Transverse speed of sound, mean nearest-neighbour distance and elastic constant C33 across crystals of space group R-3m

The table holds calculated transverse speed of sound, mean nearest-neighbour distance and elastic constant C33 for 15 crystals of space group R-3m. All runs used PET-MAD-S 1.6+D3(BJ) in UPET.

```
crystal     transverse speed of sound (km/s)  mean nearest-neighbour distance (Å)  C33 (GPa)
NaSbF4                                 2.611                                2.272       73.7
RbYF4                                  2.600                                2.313       89.2
YSc3Al4N8                              5.946                                2.109      496.7
Li5Br2Cl3                              2.845                                2.586       64.6
ScInS2                                 2.655                                2.726      110.6
NaYF4                                  3.172                                2.251       76.5
Si3Ge3N8                               6.209                                1.871      662.2
NaAsF4                                 2.314                                2.153       82.7
SiGe5N8                                5.423                                1.894      579.8
Sc2Al2InN5                             5.433                                2.139      502.4
CaPbF4                                 2.264                                2.394      123.0
ZnGeN2                                 3.888                                2.069      445.4
B6Sb                                   5.757                                1.802      356.6
ScInN2                                 4.247                                2.260      384.4
YSc2InN4                               4.600                                2.286      380.8
```

On the whole, the elastic constant C33 follows the transverse speed of sound: a higher transverse speed of sound mostly comes with a higher elastic constant C33. Compare Li5Br2Cl3 with CaPbF4: Li5Br2Cl3 has the higher transverse speed of sound (2.845 km/s versus 2.264 km/s), but an elastic constant C33 (64.6 GPa) that is lower than that of CaPbF4 (123.0 GPa). The elastic constant C33 is highest for Si3Ge3N8 and lowest for Li5Br2Cl3, at 662.2 GPa and 64.6 GPa respectively.

I cannot tell from these calculations whether all the crystals listed can be made. Some of them exist only on paper.